I calculated the Debye temperature, longitudinal speed of sound and elastic constant C44 of 9 crystals of three elements with MACE-MPA-0, using MACE, and collected the results in the table below. The column with the mean atomic mass comes from the formulas, not from the calculations.

<table>
<tr><th>crystal</th><th>structure</th><th>elastic Debye temperature (K)</th><th>mean atomic mass (u)</th><th>longitudinal speed of sound (km/s)</th><th>C44 (GPa)</th></tr>
<tr><td>AlInP2</td><td>P-4m2</td><td>385</td><td>51</td><td>6.23</td><td>52.15</td></tr>
<tr><td>ZrSnO3</td><td>cubic perovskite</td><td>431</td><td>52</td><td>6.36</td><td>41.37</td></tr>
<tr><td>Fe4Co3Ni</td><td>Im-3m</td><td>482</td><td>57</td><td>6.23</td><td>140.91</td></tr>
<tr><td>TaNbC2</td><td>P4/mmm</td><td>630</td><td>74</td><td>7.58</td><td>165.30</td></tr>
<tr><td>In3CoCu</td><td>P3m1</td><td>268</td><td>93</td><td>4.06</td><td>38.16</td></tr>
<tr><td>NiPtSi</td><td>I-4m2</td><td>298</td><td>94</td><td>4.67</td><td>52.19</td></tr>
<tr><td>WSiGe</td><td>P3_212</td><td>479</td><td>95</td><td>6.27</td><td>129.81</td></tr>
<tr><td>Sn3Te2S</td><td>I4/mmm</td><td>196</td><td>107</td><td>3.39</td><td>10.64</td></tr>
<tr><td>TaPtSi</td><td>half-Heusler</td><td>157</td><td>135</td><td>4.64</td><td>11.63</td></tr>
</table>

In this table TaNbC2 reaches the highest longitudinal speed of sound, 7.58 km/s, while Sn3Te2S has the lowest longitudinal speed of sound, 3.39 km/s. On the whole, a higher Debye temperature goes with a higher longitudinal speed of sound in this table. Against this tendency, the longitudinal speed of sound of Fe4Co3Ni (6.23 km/s) is lower than that of ZrSnO3 (6.36 km/s), although Fe4Co3Ni has a higher Debye temperature (482 K against 431 K).